Using UPET 0.3.1 with PET-OMat-S, we calculated the formation energy, density and mean nearest-neighbour distance of 15 crystals that contain cadmium. The table summarizes the values.

```
crystal              formation energy (eV/atom)  density (g/cm³)  mean nearest-neighbour distance (Å)
ZnGa2CdCu2S6 (P1)                         -0.61             4.33                                 2.32
Cd3SeS2 (Imm2)                            -0.64             4.86                                 2.59
Cd5Se2S3 (Cm)                             -0.63             4.91                                 2.59
Zn2Cd2Te2SeS (Pm)                         -0.53             5.22                                 2.57
ZnCd3Se4 (Pc)                             -0.64             5.28                                 2.59
ZnBe2CdTe3Se (Cm)                         -0.47             5.29                                 2.44
ZnCd4Te2Se2S (Cm)                         -0.55             5.31                                 2.61
CdAg2SnSe4 (Ama2)                         -0.28             5.40                                 2.61
Cd4SnS5 (R-3m)                            -0.49             5.59                                 2.77
Cd5Hg3SeS7 (R3m)                          -0.45             5.66                                 2.59
CdSnTeSe (R3m)                            -0.37             6.36                                 2.95
Cd3Cu7Ag2 (P-4m2)                          0.07             9.17                                 2.71
Cd2AgRh (Heusler)                         -0.08            10.06                                 2.86
HfCd2 (cubic Laves)                        0.12            10.49                                 2.99
CdAu3 (Cu3Au type)                        -0.14            15.76                                 2.97
```

The mean nearest-neighbour distance and the density mostly move in the same direction. A crystal with a larger mean nearest-neighbour distance usually also has a higher density. Compare Cd3SeS2 and ZnBe2CdTe3Se: the mean nearest-neighbour distance is larger for Cd3SeS2 (2.59 Å as opposed to 2.44 Å), yet the density of Cd3SeS2 is lower, at 4.86 g/cm³ against 5.29 g/cm³. At the upper end of the mean nearest-neighbour distance values is HfCd2, with 2.99 Å. At the lower end is ZnGa2CdCu2S6, with 2.32 Å.